### Outward shift of the neighbours, defect formation energy and maximum shift of a host atom of point defects in crystals that contain platinum

Using MACE with MACE-MPA-0, we computed the outward shift of the neighbours, defect formation energy and maximum shift of a host atom of 18 point defects in crystals that contain platinum. The table gives the values.

| crystal | crystal structure | defect | mean outward shift of neighbours (Å) | defect formation energy (eV) | max. shift of a host atom (Å) |
|---|---|---|---|---|---|
| Na2PtO2 | Immm | Na-on-Pt antisite, −1.2% biaxial strain in the (001) plane, cell of 35 atoms | 0.154 | -1.1 | 0.15 |
| GaInPt | half-Heusler | Pt-on-Ga antisite, cell of 24 atoms | 0.064 | 0.6 | 0.08 |
| PtSnTe4 | P2/m | Te vacancy (next to 1 Pt and 2 Sn), cell of 23 atoms | 0.030 | 0.8 | 0.33 |
| Al2Pt | antifluorite | Al vacancy, cell of 23 atoms | 0.031 | 1.0 | 0.03 |
| HfPtSi2 | Pmn2_1 | Pt vacancy, cell of 31 atoms | -0.053 | 1.7 | 0.17 |
| GaCu6Pt | P4/mmm | Pt vacancy, cell of 31 atoms | -0.053 | 1.7 | 0.07 |
| PdPt3Si4 | Pm | Pd vacancy, cell of 31 atoms | -0.112 | 1.7 | 0.21 |
| CoNiPtSi3 | R3m | Pt vacancy, cell of 23 atoms | -0.051 | 1.8 | 0.28 |
| Pd5PtSi3 | Amm2 | Si-on-Pt antisite, cell of 36 atoms | -0.022 | 1.9 | 0.36 |
| PtRu2 | R32 | Pt vacancy, cell of 23 atoms | -0.054 | 2.1 | 0.08 |
| Al5Ni2Cu2Pt | P3m1 | Al vacancy (next to 6 Al, 1 Cu and 4 Ni), cell of 29 atoms | -0.114 | 2.2 | 0.40 |
| Al4NiPt3 | R3 | Al vacancy (next to 6 Al, 2 Ni and 5 Pt), −0.5% biaxial strain in the (0001) plane, cell of 31 atoms | -0.030 | 2.3 | 0.09 |
| Fe2NiPt | Cmmm | Pt vacancy, cell of 31 atoms | -0.056 | 2.4 | 0.07 |
| NiPtSi | I-4m2 | Pt vacancy, cell of 23 atoms | -0.083 | 2.4 | 0.08 |
| In2Pt | antifluorite | Pt-on-In antisite, cell of 24 atoms | 0.008 | 2.4 | 0.11 |
| LiMgPtSn | F-43m | Pt vacancy, cell of 31 atoms | -0.056 | 2.4 | 0.08 |
| Mn3Ni2PtSb3 | P3m1 | Sb vacancy (next to 6 Mn, 1 Ni and 3 Pt), cell of 35 atoms | -0.059 | 3.0 | 0.11 |
| Rb2PtBr6 | Fm-3m | Pt vacancy, cell of 35 atoms | 0.651 | 4.0 | 0.65 |

The maximum shift of a host atom ranged from 0.03 Å for the Al vacancy in Al2Pt to 0.65 Å for the Pt vacancy in Rb2PtBr6. No clear trend linked the maximum shift of a host atom to the outward shift of the neighbours in this set of crystals. We considered neutral defects only, with energies given for exchange of atoms with the pure elements.